For 11 point defects in crystals that contain silicon, the maximum atomic spin moment and gap between filled and empty levels were calculated with PBEsol, using VASP 6.6.1, and are collected in the table.

```
crystal,crystal structure,defect,max. spin moment of an atom (μB),gap between filled and empty levels (eV)
FeSi,P2_13,"Al-doped, cell of 32 atoms",0.1,0.00
Zn2SiO4,I-42d,"Si vacancy, cell of 27 atoms",0.6,0.13
TiSiO4,P2,"Al-doped, cell of 36 atoms",0.1,0.00
SiGe5N8,Pm,"Ge vacancy (site 1 of 5), cell of 27 atoms",0.6,0.00
SiGeO4,I-4,"Sb-doped, cell of 30 atoms",0.2,0.62
Si3N4,P31c,"close pair of C dopants, cell of 28 atoms",0.4,0.52
Si3Ge3N8,Imm2,"B-doped, cell of 28 atoms",0.2,0.00
ZrSi3O8,P3,"Si vacancy (site 3 of 3), cell of 35 atoms",0.5,0.08
SrSi6N8,Imm2,"O-doped, cell of 30 atoms",0.1,0.22
Si5GeN8,Cc,"N vacancy (site 4 of 8), cell of 27 atoms",0.2,0.43
Ga4SiSnO10,Amm2,10% N,0.5,0.15
```

Across the table, the maximum atomic spin moment shows no clear dependence on the gap between filled and empty levels.